## Computed transverse speed of sound and maximum zone-centre phonon frequency without LO shift of crystals of space group P4/mmm

For each of 7 crystals of space group P4/mmm, the table gives the transverse speed of sound and maximum zone-centre phonon frequency without LO shift as calculated with PBE in VASP.

```
crystal,transverse speed of sound (km/s),"max. phonon at Γ, no LO shift (cm⁻¹)"
YPbPSe,2.451,177.18
LaGa2BiO6,3.371,659.64
Pd2SiGe,1.600,174.12
CdPbF4,1.637,351.63
HfWO4,3.137,631.30
Fe3Pd2Pt,2.681,242.36
TiCrN2,5.387,531.39
```

Where the maximum zone-centre phonon frequency without LO shift is higher, the transverse speed of sound is mostly higher too. LaGa2BiO6 does not follow this: its maximum zone-centre phonon frequency without LO shift is higher than that of TiCrN2 (659.64 cm⁻¹ against 531.39 cm⁻¹), yet its transverse speed of sound is lower (3.371 km/s against 5.387 km/s).